**Films with (001) faces: calculated ionisation energy, band gap and electron affinity**

The table below gives the ionisation energy, band gap and electron affinity for 7 films with (001) faces, all of them calculated with HSE03 in VASP 6.6.1. Before these calculations, I had relaxed all structures with r2SCAN.

```
crystal,crystal structure,film,ionisation energy (eV),band gap (eV),electron affinity (eV)
Si(001),Ia-3,"13.3 Å, H-capped",4.48,0.478,4.001
GaAs(001),Pa-3,10.6 Å,5.04,1.059,3.978
YbTe(001),rock salt,9.3 Å,5.04,2.176,2.861
AlSiP3(001),Pnma,9.1 Å,5.41,0.622,4.784
InAs(001),Pa-3,3.8 Å,5.63,2.188,3.444
NbInO4(001),P2/c,10.3 Å,7.65,3.880,3.771
BiVO4(001),I4_1/a,11.6 Å,7.89,3.110,4.783
```

- Of the crystals in the table, BiVO4(001) has the highest ionisation energy, 7.89 eV, and Si(001) has the lowest, 4.48 eV.
- The band gap and the ionisation energy broadly go together in this table. A larger band gap usually comes with a higher ionisation energy.
- This does not hold for YbTe(001) and AlSiP3(001). Although YbTe(001) has the larger band gap (2.176 eV against 0.622 eV), its ionisation energy (5.04 eV) is lower than that of AlSiP3(001) (5.41 eV).